**A table of longitudinal speed of sound, elastic constant C44 and entropy at 298 K for crystals that contain osmium**

The table below lists the longitudinal speed of sound, elastic constant C44 and entropy at 298 K of 15 crystals that contain osmium, all calculated with PBEsol in VASP 6.6.1.

```
crystal   structure  longitudinal speed of sound (km/s)  C44 (GPa)  entropy at 298 K (J/(K·mol of atoms))
HfOs      CsCl type                                4.75      113.8                                   35.2
Nb3Os         Pm-3n                                5.65       70.5                                   32.1
OsTe2          Pa-3                                4.94       82.5                                   33.4
LiOsO3          R3c                                5.88      116.9                                   17.6
LuOs2Si2     I4/mmm                                4.92       81.2                                   30.3
ZrOs2      P6_3/mmc                                5.14       81.1                                   37.7
OsS2           Pa-3                                6.62      118.2                                   20.1
OsSi      CsCl type                                5.95      102.8                                   25.9
OsSe2          Pa-3                                5.52       95.3                                   28.2
LaOs2Si2     I4/mmm                                4.92       86.7                                   30.1
Al2Os        I4/mmm                                6.41      194.7                                   23.0
ScOs2      P6_3/mmc                                4.92       68.6                                   35.7
YOs2Si2      I4/mmm                                5.35       88.8                                   28.3
AlOs      CsCl type                                5.65      164.1                                   27.7
OsB2       P6_3/mmc                                6.80      224.6                                   14.7
```

- On the whole, elastic constant C44 and entropy at 298 K pull in opposite directions here: where the elastic constant C44 is higher, the entropy at 298 K is usually lower.
- Exceptions exist. For HfOs, the elastic constant C44 is 113.8 GPa and the entropy at 298 K 35.2 J/(K·mol of atoms), for LaOs2Si2 they are 86.7 GPa and 30.1 J/(K·mol of atoms), so the elastic constant C44 of HfOs is higher while its entropy at 298 K is higher.
- Of all entries, OsB2 has the highest elastic constant C44 at 224.6 GPa, and ScOs2 has the lowest elastic constant C44 at 68.6 GPa.
- The series OsS2 118.2 GPa, OsSe2 95.3 GPa, OsTe2 82.5 GPa swaps a single element for the next one down the same group, and the elastic constant C44 goes down each time.